Values of band gap and volume per atom for crystals of four elements

We calculated the band gap and volume per atom of 11 crystals of four elements with LDA, using the unnamed code, and collected the results in this table. Unlike the other columns, the mean atomic mass is simply worked out from each formula.

| crystal | mean atomic mass (u) | band gap (eV) | volume per atom (Å³) |
|---|---|---|---|
| Cs2AgBiBr6 (Fm-3m) | 106.2 | 0.94 | 33.2 |
| Cs2InAgCl6 (Fm-3m) | 70.1 | 0.60 | 26.5 |
| BaMgSbF (P4/nmm) | 75.6 | 1.15 | 24.2 |
| SrCdSiS4 (Ama2) | 50.9 | 2.63 | 22.4 |
| BaMgAsF (P4/nmm) | 63.9 | 1.47 | 21.7 |
| Cs2NaAlF6 (R-3m) | 43.0 | 7.27 | 15.1 |
| Zn3Sb4O6F6 (I-43m) | 47.0 | 2.70 | 13.7 |
| InGaZnO4 (R3m) | 44.8 | 1.32 | 11.3 |
| Mg3Si4H2O12 (P-1) | 18.1 | 5.29 | 10.4 |
| YNi2B2C (I4/mmm) | 40.0 | 0.00 | 10.3 |
| H6C2SO (P2_1/c) | 7.8 | 3.84 | 8.7 |

At 33.2 Å³, the volume per atom of Cs2AgBiBr6 is the largest volume per atom here. The smallest volume per atom is that of H6C2SO, at 8.7 Å³. Crystals with a higher mean atomic mass tend to have a larger volume per atom as well. BaMgSbF doesn't follow this tendency: its mean atomic mass is higher than that of Cs2InAgCl6 (75.6 u against 70.1 u), yet its volume per atom is smaller (24.2 Å³ against 26.5 Å³).